### Computed values: elastic constant C44, Young's modulus and elastic constant C13 of crystals that contain niobium

Below you will find 13 crystals that contain niobium. Their elastic constant C44, Young's modulus and elastic constant C13 were calculated with MACE-MPA-0, and MACE 0.3.16 was the program used.

```
crystal     structure  C44 (GPa)  Young's modulus (GPa)  C13 (GPa)
TiNbAl3Co3       R-3m       51.3                  163.9         78
Nb3Co2Cu       P4/mmm       69.4                  123.4        140
Ca2NbAlO6      P4/mmm       72.1                  237.3        104
TiNb2N3        I4/mmm       75.0                  296.5        163
NbMoSiC          P3m1       80.3                  180.6        181
Nb2Co8CuMo      P-4m2       86.8                  207.2        163
SrNbAl2O6       P-3m1       97.1                  141.9        130
NbCrWN3          P3m1       98.9                  376.1        189
NbWC           P4/nmm      112.8                  344.8        212
NbVC           P4/nmm      122.7                  373.1        148
TiNb3C2N2       P-6m2      127.1                  358.6        198
TiNbVN3          P3m1      179.5                  321.0        213
TiTaNbIr9        P4mm      222.5                  502.8        244
```

A quick scan shows that the elastic constant C13 ranges from 78 GPa for TiNbAl3Co3 up to 244 GPa for TiTaNbIr9. One trend stands out: when the elastic constant C44 is higher, the elastic constant C13 is in most cases higher too.

Looking closely, SrNbAl2O6 and TiNb2N3 do not fit the pattern. The elastic constant C44 is 97.1 GPa for SrNbAl2O6 and 75.0 GPa for TiNb2N3, while the elastic constant C13 is 130 GPa for SrNbAl2O6 and 163 GPa for TiNb2N3, so the elastic constant C13 of SrNbAl2O6 is lower. On average, the elastic constant C13 is 104 GPa for the 3 crystals that contain aluminium and 185 GPa for the remaining ones.